## Calculated density and volume per atom of crystals of space group R-3

For 10 crystals of space group R-3, the density and volume per atom were calculated with PBE using GPAW. The results are collected in the following table. The mean atomic mass is derived from the formula alone and does not come from the calculations.

```
crystal     mean atomic mass (u)  density (g/cm³)  volume per atom (Å³)
CaSnBi2O6                   67.3              7.2                  15.6
AlGaSe3                     66.7              5.1                  21.7
NaBiO3                      56.0              6.2                  15.0
Ga7CCl12                    46.3              3.5                  22.2
Y2ScAlO6                    34.6              4.9                  11.6
KV2SbO8                     32.6              3.3                  16.3
Ba2ZnB6O12                  28.4              3.9                  12.0
Na2PdO6                     27.6              3.8                  12.0
MoSiH2O6                    22.2              4.8                   7.7
Li8CeO6                     19.4              3.2                  10.1
```

Of the crystals in the table, CaSnBi2O6 has the highest density (7.2 g/cm³) and Li8CeO6 the lowest (3.2 g/cm³). Crystals with a higher density tend to have a higher mean atomic mass as well. MoSiH2O6 and Ga7CCl12 run against this tendency. MoSiH2O6 has the higher density of the two (4.8 g/cm³ against 3.5 g/cm³), yet its mean atomic mass is lower (22.2 u against 46.3 u). The lower density of Ga7CCl12 despite its heavier atoms is explained by its volume per atom, which is 22.2 Å³, compared with 7.7 Å³ for MoSiH2O6. Likewise, Na2PdO6 does not follow the tendency when set beside KV2SbO8. Its density is higher (3.8 g/cm³ against 3.3 g/cm³ for KV2SbO8), and yet its mean atomic mass (27.6 u) is lower than that of KV2SbO8 (32.6 u). KV2SbO8 has heavier atoms than Na2PdO6, yet it is less dense. The reason is the volume per atom, 16.3 Å³ for KV2SbO8 and 12.0 Å³ for Na2PdO6, which outweighs the difference in mass.